Here we turn to 13 crystals of four elements. Their volume per atom and density, as listed in the table, come from calculations with PBE performed in Quantum ESPRESSO 7.5. The column for mean atomic mass stands apart from the others, being derived from the formula rather than calculated.

| crystal | structure | mean atomic mass (u) | volume per atom (Å³) | density (g/cm³) |
|---|---|---|---|---|
| ZnCdPt2F12 | P-1 | 50 | 14.16 | 5.8 |
| BaSrZr2O6 | Cmmm | 50 | 14.74 | 5.7 |
| Cs2Zn3N2O | P6/mmm | 63 | 30.54 | 3.4 |
| NbCrCN | P3m1 | 43 | 9.75 | 7.3 |
| ZrHfRe2Si2 | Pm | 116 | 16.02 | 12.1 |
| In5Sb2As2P | R3m | 100 | 31.57 | 5.3 |
| In2CuAgSe4 | I-4 | 90 | 27.07 | 5.5 |
| GaCdGeH | P3m1 | 64 | 18.49 | 5.7 |
| BaSrZr2O6 | I-42m | 50 | 14.66 | 5.7 |
| YGaH2O4 | Pm | 28 | 9.97 | 4.7 |
| YScAl2N4 | Pmm2 | 30 | 10.95 | 4.6 |
| HfTi2WC4 | C2/m | 63 | 10.78 | 9.7 |
| Cs2Na2TeS | P2_1/m | 79 | 36.19 | 3.6 |

Where the volume per atom is larger, the mean atomic mass is usually higher too. Counter to this trend, the volume per atom of Cs2Zn3N2O (30.54 Å³) is larger than that of ZrHfRe2Si2 (16.02 Å³), and yet the mean atomic mass of Cs2Zn3N2O (63 u) is lower than that of ZrHfRe2Si2 (116 u). A further exception is provided by BaSrZr2O6 (Cmmm) and HfTi2WC4. Although BaSrZr2O6 (Cmmm) has the larger volume per atom (14.74 Å³ against 10.78 Å³), its mean atomic mass is lower than that of HfTi2WC4 (50 u against 63 u). At the upper end of the volume per atom values stands Cs2Na2TeS with 36.19 Å³. The lower end is held by NbCrCN, with 9.75 Å³.